## Formation energy, mean nearest-neighbour distance and density of crystals that contain indium

The data set contains 10 crystals that contain indium. For each, the formation energy, mean nearest-neighbour distance and density were calculated with PBEsol, using VASP. Users should be aware that some crystals in this set exist only on paper, and that calculations of this kind do not show whether every crystal can be made.

```
crystal,structure,formation energy (eV/atom),mean nearest-neighbour distance (Å),density (g/cm³)
ScInSiSnO7,P1,-2.40,1.8284,4.815
Al2GaIn3N6,P3m1,-0.52,1.9774,5.846
Ta2InCuO6,R32,-2.05,2.0676,8.802
ScInCu2S4,P222_1,-0.84,2.3261,4.196
AlInAg2Se4,Pm,-0.39,2.4626,5.389
La2GaInNi8,P-6m2,-0.33,2.4997,8.549
GaIn3S4,I-42m,-0.49,2.5408,4.846
InTe,C2/m,-0.27,2.8617,6.609
In3Ag7Au2,Amm2,0.00,2.8678,11.404
Sc2InPd,F-43m,-0.48,2.8987,6.889
```

A higher formation energy goes, for most of the crystals, with a larger mean nearest-neighbour distance. One case that departs from this is AlInAg2Se4, whose formation energy of -0.39 eV/atom exceeds the -0.49 eV/atom of GaIn3S4, while its mean nearest-neighbour distance of 2.4626 Å is smaller than the 2.5408 Å of GaIn3S4. Another exception is found for La2GaInNi8 and Sc2InPd. Of the two, La2GaInNi8 has the higher formation energy, at -0.33 eV/atom against -0.48 eV/atom, while its mean nearest-neighbour distance (2.4997 Å) is smaller than that of Sc2InPd (2.8987 Å). Of the crystals listed, Sc2InPd has the largest mean nearest-neighbour distance (2.8987 Å) and ScInSiSnO7 the smallest (1.8284 Å).